Computed values for films with (100) faces: mean nearest-neighbour distance and surface energy

Using SevenNet-l3i5 as implemented in SevenNet 0.13.0, the mean nearest-neighbour distance and surface energy were computed for 11 films with (100) faces. The table summarizes these values.

```
crystal,crystal structure,film,mean nearest-neighbour distance (Å),surface energy (J/m²)
Mg3Zn2O5(100),C2/m,4.3 Å,1.9079,2.19
Ir2SiGe(100),P2_1,14.5 Å,2.4010,1.01
MgMnGe(100),P4/nmm,5.8 Å,2.4712,0.96
TiRuO4(100),Cmmm,12.9 Å,1.9272,0.96
HfGeTe(100),P4/nmm,9.6 Å,2.8379,0.96
Pt2SiGe(100),Pmma,9.8 Å,2.4859,0.69
BaPtSi3(100),I4mm,8.8 Å,2.6204,0.60
GaIn2As2N(100),I-4m2,8.0 Å,2.3083,0.53
AlInO3(100),C2/m,12.8 Å,1.8612,0.38
GaInO3(100),C2/m,12.7 Å,1.9272,0.37
CuAgAs2S2(100),Pmn2_1,5.8 Å,2.2839,0.27
```

Among the crystals in the table, HfGeTe(100) has the largest mean nearest-neighbour distance, at 2.8379 Å, and AlInO3(100) the smallest, at 1.8612 Å. Sorting the crystals by mean nearest-neighbour distance reveals no consistent pattern in their surface energy. A similar mean nearest-neighbour distance does not guarantee a similar surface energy. For Mg3Zn2O5(100) the two values are 1.9079 Å and 2.19 J/m², and for GaInO3(100) they are 1.9272 Å and 0.37 J/m².